**Crystals that contain oxygen: minimum direct gap and mean nearest-neighbour distance**

For each of 10 crystals that contain oxygen, the table gives minimum direct gap and mean nearest-neighbour distance. These are r2SCAN results obtained with VASP 6.6.1.

```
crystal             minimum direct gap (eV)  mean nearest-neighbour distance (Å)
ZrHfTiSiO8 (I-4)                        3.9                                 1.82
Hf2WMoO10 (Pm)                          1.4                                 1.88
SiO2 (R32)                              6.4                                 1.61
Ta2NbVO10 (Pm)                          1.9                                 1.83
MgCd2O3 (P3m1)                          0.7                                 2.08
Ba4NbInO8 (C2/m)                        3.3                                 2.22
Sc2ZrPbO6 (R32)                         2.8                                 2.06
Hf2InCuO6 (R3)                          1.6                                 2.04
NaHfTiBiO6 (F-43m)                      1.8                                 2.12
BaZnSO (Cmcm)                           3.0                                 2.29
```

Minimum direct gap and mean nearest-neighbour distance show no clear relation in this table. The largest minimum direct gap belongs to SiO2, at 6.4 eV. The smallest belongs to MgCd2O3, at 0.7 eV.